I run mBJ calculations in VASP for 14 crystals that contain oxygen, and the table shows the resulting effective electron mass and minimum direct gap. The structures come from an earlier relaxation with PBEsol, not with the method used here.

| crystal | electron mass (mₑ) | minimum direct gap (eV) |
|---|---|---|
| ScGaO3 (R3m) | 0.405 | 4.2 |
| YOF (R-3m) | 1.401 | 6.6 |
| ZrTeO4 (Cmmm) | 0.495 | 2.4 |
| NaHO (Pbcm) | 0.587 | 6.8 |
| Mg3HfSn2O9 (P4/mmm) | 0.363 | 3.5 |
| BPO4 (I-4) | 0.684 | 10.3 |
| KZr2BiO6 (P4/mmm) | 0.609 | 3.8 |
| Ti2TlSbO6 (Amm2) | 1.643 | 2.1 |
| Si2N2O (Cmc2_1) | 0.480 | 6.8 |
| CsNaI2O8 (R-3m) | 1.021 | 5.0 |
| KLaTi2O6 (Amm2) | 0.882 | 3.1 |
| Na6S5O (P31m) | 0.429 | 2.3 |
| TiGe3O8 (C2/m) | 1.652 | 3.3 |
| Al2GaInO6 (Cm) | 0.393 | 4.8 |

The effective electron mass tells you little about the minimum direct gap here. The two show no clear link in this table. Averaged over the crystals that contain titanium, 3 in all, the effective electron mass is 1.392 mₑ. For the rest it is 0.624 mₑ.